Here are 11 crystals of space group Pa-3 with their density and lattice parameter a. The values come from rVV10 calculations run in VASP. No calculation is behind the mean atomic mass. It is read off the formula.

```
crystal  mean atomic mass (u)  density (g/cm³)   a (Å)
IrO2                       75           12.103  4.9739
TaO2                       71           10.558  5.1168
NbO2                       42            6.074  5.1500
HfO2                       70            9.938  5.2010
PdSe2                      88            6.871  6.3460
ReTe2                     147            9.929  6.6590
PdTe2                     121            7.700  6.7820
WTe2                      146            9.337  6.7848
Se2C                       57            3.240  7.0369
ZrTe2                     115            6.103  7.2242
Te2C                       89            4.229  7.4870
```

There is a rough inverse trend. A higher density usually comes with a smaller lattice parameter a. This does not hold for WTe2 and NbO2, though: the density of WTe2 is higher (9.337 g/cm³ compared with 6.074 g/cm³), yet its lattice parameter a is larger than that of NbO2 (6.7848 Å compared with 5.1500 Å). With density values of 6.074 g/cm³ and 6.103 g/cm³, NbO2 and ZrTe2 are almost level. Their lattice parameter a is not, at 5.1500 Å for NbO2 and 7.2242 Å for ZrTe2.